Crystals that contain aluminium and their calculated longitudinal speed of sound, transverse speed of sound and mean nearest-neighbour distance

The table gives the longitudinal speed of sound, transverse speed of sound and mean nearest-neighbour distance calculated for 18 crystals that contain aluminium. The calculations were performed with UPET at the PET-OMAD-S level.

\begin{tabular}{lrrrr}
\hline
crystal & structure & longitudinal speed of sound (km/s) & transverse speed of sound (km/s) & mean nearest-neighbour distance (Å) \\
\hline
LiAl3Ag2Te6 & P31m & 3.405 & 1.5 & 2.735 \\
AlInTe2 & I4/mcm & 2.907 & 1.7 & 2.818 \\
MgAlAu2 & P6\_3/mmc & 3.947 & 2.0 & 2.688 \\
Al4BiSb2As & I-42m & 4.292 & 2.4 & 2.567 \\
HfAlAu & half-Heusler & 4.466 & 2.4 & 2.694 \\
AlGaIn3As3P2 & Cm & 4.592 & 2.5 & 2.468 \\
Al7InSb7As & Cm & 4.458 & 2.5 & 2.612 \\
Al3Ga6InSb2P12 & C2 & 5.032 & 2.6 & 2.378 \\
La3YAl8 & P-4m2 & 4.935 & 2.8 & 2.948 \\
Al3CuPt & P3m1 & 5.251 & 2.9 & 2.483 \\
Al2AsP & Pmmm & 6.196 & 3.3 & 2.522 \\
Al6Cu2Rh & P2/m & 6.277 & 3.4 & 2.490 \\
Al2NiRu & Heusler & 6.516 & 3.6 & 2.526 \\
AlGaH6 & Imma & 6.170 & 4.0 & 1.734 \\
Li3Al2 & R-3m & 7.164 & 4.5 & 2.712 \\
YScAl4N6 & Cm & 8.515 & 4.5 & 1.935 \\
Sc6AlN7 & R-3m & 9.640 & 6.0 & 2.198 \\
Ti2AlB6 & R-3m & 11.028 & 7.0 & 1.935 \\
\hline
\end{tabular}

Crystals with a higher longitudinal speed of sound tend to have a higher transverse speed of sound as well. A deviation is observed for Al6Cu2Rh compared with AlGaH6. Its longitudinal speed of sound is higher (6.277 km/s against 6.170 km/s), but its transverse speed of sound (3.4 km/s) is lower than that of AlGaH6 (4.0 km/s).